**Films with (11-20) faces: band gap and ionisation energy**

This entry covers 15 films with (11-20) faces. Their band gap and ionisation energy come from HSE06@PBE calculations run in GPAW. The crystal structures were relaxed with PBEsol before these calculations.

| crystal | crystal structure | film | band gap (eV) | ionisation energy (eV) |
|---|---|---|---|---|
| SrCdF4(11-20) | R-3m | 4.0 Å | 6.513 | 8.822 |
| Ga3AlN4(11-20) | P3m1 | 6.3 Å | 3.310 | 6.752 |
| Zn2Cd2SeS3(11-20) | – | 8 Å, Se at the surface | 3.127 | 6.731 |
| Mg3TeSeS(11-20) | P3m1 | 4.2 Å | 3.774 | 6.686 |
| MgZnSe2(11-20) | P3m1 | 10.2 Å | 3.270 | 6.612 |
| Zn2TeS(11-20) | P3m1 | 4.0 Å | 3.883 | 6.512 |
| NaBiSe2(11-20) | R3m | 4.9 Å | 2.078 | 5.840 |
| AlGaSbAs(11-20) | P3m1 | 4.2 Å | 2.233 | 5.713 |
| In3AsP2(11-20) | P3m1 | 4.2 Å | 2.303 | 5.638 |
| SnC(11-20) | wurtzite | 5.3 Å, H-capped | 3.842 | 5.518 |
| GaAlAs2(11-20) | R3m | 10.0 Å | 1.353 | 5.493 |
| AlInAs2(11-20) | R3m | 10.4 Å | 1.405 | 5.441 |
| Al2BAs3(11-20) | P3m1 | 9.5 Å | 1.136 | 5.353 |
| AlSb(11-20) | wurtzite | 8.7 Å | 1.798 | 5.340 |
| Mg2SeS(11-20) | R-3m | 5.6 Å | 1.351 | 5.211 |

Crystals with a higher ionisation energy mostly have a larger band gap as well. It does not hold for Zn2Cd2SeS3(11-20) and SnC(11-20). Here the crystal with the higher ionisation energy, Zn2Cd2SeS3(11-20) (6.731 eV against 5.518 eV), is also the one whose band gap is smaller (3.127 eV against 3.842 eV). Ga3AlN4(11-20) and Zn2TeS(11-20) are a further exception. Ga3AlN4(11-20) has the higher ionisation energy (6.752 eV against 6.512 eV), yet its band gap is smaller (3.310 eV against 3.883 eV). The largest band gap belongs to SrCdF4(11-20), and the smallest to Al2BAs3(11-20).